Here 7 crystals that contain silicon appear with their minimum direct gap and mean nearest-neighbour distance, each computed with rMS-RPBEl using VASP.

| crystal | minimum direct gap (eV) | mean nearest-neighbour distance (Å) |
|---|---|---|
| CdSiAs2 (I-42d) | 0.9 | 2.452 |
| SiSn (zinc blende) | 0.9 | 2.619 |
| SiPbO3 (cubic perovskite) | 3.4 | 2.023 |
| Ba2SiO4 (I4/mmm) | 3.8 | 2.083 |
| Sr2SiO4 (I4/mmm) | 5.0 | 2.049 |
| Ca2SiO4 (I4/mmm) | 5.6 | 1.970 |
| SiO2 (P4_12_12) | 6.2 | 1.622 |

SiSn has the largest mean nearest-neighbour distance in the table, 2.619 Å, and SiO2 the smallest, 1.622 Å. A larger minimum direct gap tends to go with a smaller mean nearest-neighbour distance. Compare Ba2SiO4 with SiPbO3: Ba2SiO4 has the larger minimum direct gap (3.8 eV versus 3.4 eV) but the larger mean nearest-neighbour distance (2.083 Å versus 2.023 Å). The series Ca2SiO4 1.970 Å, Sr2SiO4 2.049 Å, Ba2SiO4 2.083 Å replaces one element by the next heavier member of its group, and the mean nearest-neighbour distance increases each time.